## A table of crystals that contain aluminium with their band gaps

The table below lists the band gaps of 11 crystals that contain aluminium, as calculated with PBE+D3(BJ)+SOC in GPAW 26.7.0. The crystal structures used here had previously been relaxed with PBE. The mean atomic mass requires no calculation of the kind described above, since it is fixed by the formula.

<table>
<tr><th>crystal</th><th>structure</th><th>band gap (eV)</th><th>mean atomic mass (u)</th></tr>
<tr><td>AlN</td><td>zinc blende</td><td>3.291</td><td>20.5</td></tr>
<tr><td>GaAlN2</td><td>R3m</td><td>2.598</td><td>31.2</td></tr>
<tr><td>AlAgS2</td><td>I-42d</td><td>1.840</td><td>49.7</td></tr>
<tr><td>AlGa2P3</td><td>P3m1</td><td>1.628</td><td>43.2</td></tr>
<tr><td>Al2CuAgS4</td><td>I-4</td><td>1.558</td><td>44.2</td></tr>
<tr><td>AlAs</td><td>zinc blende</td><td>1.396</td><td>51.0</td></tr>
<tr><td>Al2AsP</td><td>P-4m2</td><td>1.196</td><td>40.0</td></tr>
<tr><td>AlSb</td><td>zinc blende</td><td>0.999</td><td>74.4</td></tr>
<tr><td>Al4SbAsP2</td><td>Pmm2</td><td>0.586</td><td>45.8</td></tr>
<tr><td>AlAg3</td><td>Cu3Au type</td><td>0.000</td><td>87.6</td></tr>
<tr><td>AlAg</td><td>P4/mmm</td><td>0.000</td><td>67.4</td></tr>
</table>

In most cases, the crystals whose mean atomic mass is higher are those whose band gap is smaller. One exception is AlAgS2. Its mean atomic mass of 49.7 u exceeds the 40.0 u of Al2AsP, while its band gap, at 1.840 eV, is larger than that of Al2AsP, at 1.196 eV.